## Calculated mean nearest-neighbour distance, formation energy and minimum direct gap of crystals that contain aluminium

For 11 crystals that contain aluminium, the mean nearest-neighbour distance, formation energy and minimum direct gap were calculated with VASP 6.6.1 at the LAK level. The results are given in the table.

```json
[
  {"crystal": "GaAl3N4", "structure": "P-4m2", "mean nearest-neighbour distance (Å)": 1.905, "formation energy (eV/atom)": -1.36, "minimum direct gap (eV)": 4.3},
  {"crystal": "Al3Sb2As", "structure": "P3m1", "mean nearest-neighbour distance (Å)": 2.596, "formation energy (eV/atom)": -0.31, "minimum direct gap (eV)": 0.9},
  {"crystal": "Al5BN6", "structure": "P3m1", "mean nearest-neighbour distance (Å)": 1.806, "formation energy (eV/atom)": -1.39, "minimum direct gap (eV)": 4.9},
  {"crystal": "AlIn3As2P2", "structure": "Pmm2", "mean nearest-neighbour distance (Å)": 2.527, "formation energy (eV/atom)": -0.49, "minimum direct gap (eV)": 1.2},
  {"crystal": "NbAlO4", "structure": "I-4m2", "mean nearest-neighbour distance (Å)": 1.933, "formation energy (eV/atom)": -2.98, "minimum direct gap (eV)": 2.2},
  {"crystal": "Al3BN4", "structure": "P3m1", "mean nearest-neighbour distance (Å)": 1.765, "formation energy (eV/atom)": -1.29, "minimum direct gap (eV)": 5.1},
  {"crystal": "Sc2Al2InN5", "structure": "R-3m", "mean nearest-neighbour distance (Å)": 2.175, "formation energy (eV/atom)": -1.24, "minimum direct gap (eV)": 2.9},
  {"crystal": "Al5BAs6", "structure": "P3m1", "mean nearest-neighbour distance (Å)": 2.383, "formation energy (eV/atom)": -0.37, "minimum direct gap (eV)": 0.7},
  {"crystal": "AlGa2BN4", "structure": "Pm", "mean nearest-neighbour distance (Å)": 1.757, "formation energy (eV/atom)": -0.86, "minimum direct gap (eV)": 3.7},
  {"crystal": "ScAl2N3", "structure": "Immm", "mean nearest-neighbour distance (Å)": 2.046, "formation energy (eV/atom)": -1.49, "minimum direct gap (eV)": 2.9},
  {"crystal": "AlGaPN", "structure": "P3m1", "mean nearest-neighbour distance (Å)": 2.084, "formation energy (eV/atom)": -0.59, "minimum direct gap (eV)": 0.2}
]
```

The largest mean nearest-neighbour distance in the table is found for Al3Sb2As (2.596 Å), and the smallest for AlGa2BN4 (1.757 Å). The minimum direct gap and the mean nearest-neighbour distance are found to change in opposite directions in most cases. A departure from this tendency is seen for AlIn3As2P2 and AlGaPN. Although the minimum direct gap of AlIn3As2P2 (1.2 eV) is larger than that of AlGaPN (0.2 eV), its mean nearest-neighbour distance is larger, at 2.527 Å against 2.084 Å. For Al5BN6 relative to AlGa2BN4, too, the tendency is not observed. With 4.9 eV against 3.7 eV, the minimum direct gap of Al5BN6 is larger, whereas its mean nearest-neighbour distance of 1.806 Å is larger than the value of 1.757 Å found for AlGa2BN4.

Calculations of this kind do not establish that every crystal listed can be made. Some of them exist only on paper.